**Calculated defect formation energy and outward shift of the neighbours for point defects in crystals that contain hafnium**

The table lists defect formation energy and outward shift of the neighbours for 12 point defects in crystals that contain hafnium. All values are calculated with SevenNet-l3i5 in SevenNet.

```
crystal    crystal structure                                             defect  defect formation energy (eV)  mean outward shift of neighbours (Å)
ZrHf3O8                I-42m  Zr-on-Hf antisite (site 2 of 2), cell of 24 atoms                           0.6                                 0.032
Zr2HfTiO8                I-4          O vacancy (3-fold site), cell of 23 atoms                           5.9                                 0.000
Ba2HfTiO6               Amm2                       Ba vacancy, cell of 29 atoms                           8.3                                 0.062
Zr3HfO8                 Pmm2  Hf-on-Zr antisite (site 1 of 2), cell of 24 atoms                          -0.6                                -0.033
Hf3TiN4                Pm-3m                Ti-on-Hf antisite, cell of 32 atoms                           0.2                                -0.017
ZrHfCd2O6                 R3  Zr-on-Cd antisite (site 2 of 2), cell of 30 atoms                          -3.0                                -0.340
HfBe5                 P6/mmm         Be vacancy (8-fold site), cell of 53 atoms                           1.8                                -0.031
HfTi2C3                P-3m1                       Ti vacancy, cell of 23 atoms                           8.1                                 0.084
HfGeO4                I4_1/a                Ge-on-Hf antisite, cell of 24 atoms                           8.1                                -0.025
HfTi3O8                 Cmmm         Ti vacancy (site 2 of 2), cell of 23 atoms                          14.6                                 0.137
ZrHf2TiO8               Cmmm                       Hf vacancy, cell of 23 atoms                          14.9                                 0.402
HfCdO3                   R32                Hf-on-Cd antisite, cell of 30 atoms                          -3.5                                -0.347
```

Outward shift of the neighbours and defect formation energy tend to rise together in this table. For the Zr-on-Hf antisite in ZrHf3O8 the outward shift of the neighbours is larger than for the Ge-on-Hf antisite in HfGeO4 (0.032 Å, -0.025 Å), but the defect formation energy is lower (0.6 eV, 8.1 eV). Likewise, the Ti-on-Hf antisite in Hf3TiN4 has a larger outward shift of the neighbours than the Be vacancy in HfBe5 (-0.017 Å against -0.031 Å) but a lower defect formation energy (0.2 eV against 1.8 eV). Defect energies are for neutral defects, with atoms exchanged with the pure elements.